# Computed effective hole mass and effective electron mass for crystals of four elements

We ran GLLB-SC in GPAW on 16 crystals of four elements. What came out is the effective hole mass and effective electron mass you see in the table. Structures first, then these numbers. The structures were relaxed with r2SCAN.

\begin{tabular}{lrrr}
\hline
crystal & structure & hole mass (mₑ) & electron mass (mₑ) \\
\hline
Cd2SiGeAs4 & I-4 & 0.1 & 0.04 \\
CsPbIBr2 & P4/mmm & 0.2 & 0.21 \\
Mg3Cd3Te5Se & P3m1 & 0.4 & 0.17 \\
Zn2BeSeS2 & P3m1 & 0.4 & 0.21 \\
ZnCdSeS & P3m1 & 0.4 & 0.14 \\
BaCaMg4P4 & P2/m & 0.4 & 0.41 \\
Zn2CdHgS4 & P3m1 & 0.4 & 0.16 \\
Mg2Zn2SeS3 & Cm & 0.6 & 0.24 \\
AlInB2N4 & Pm & 0.7 & 0.39 \\
Hf2Ti2SeS7 & Cm & 0.7 & 0.50 \\
Ba2CdSe2F2 & P-4m2 & 1.0 & 0.36 \\
Ba3MgNb2O9 & P-3m1 & 1.4 & 0.93 \\
ZrHfTi2O8 & I-4 & 2.0 & 6.24 \\
NaCNO & R3m & 2.3 & 0.67 \\
Zn2SiSnO6 & R3 & 2.7 & 0.29 \\
NaLiNb2O6 & R3 & 3.2 & 1.59 \\
\hline
\end{tabular}

Put the effective electron mass next to the effective hole mass. Mostly, when one goes up, so does the other. But look at Hf2Ti2SeS7 and Zn2SiSnO6. Hf2Ti2SeS7 has the larger effective electron mass, 0.50 mₑ against 0.29 mₑ. Yet its effective hole mass is smaller: 0.7 mₑ against 2.7 mₑ.

Which crystal has the largest effective hole mass? That's NaLiNb2O6, at 3.2 mₑ. The smallest belongs to Cd2SiGeAs4, at 0.1 mₑ. Mean effective hole mass: 2.3 mₑ for the 5 crystals that contain oxygen, 0.5 mₑ for the others.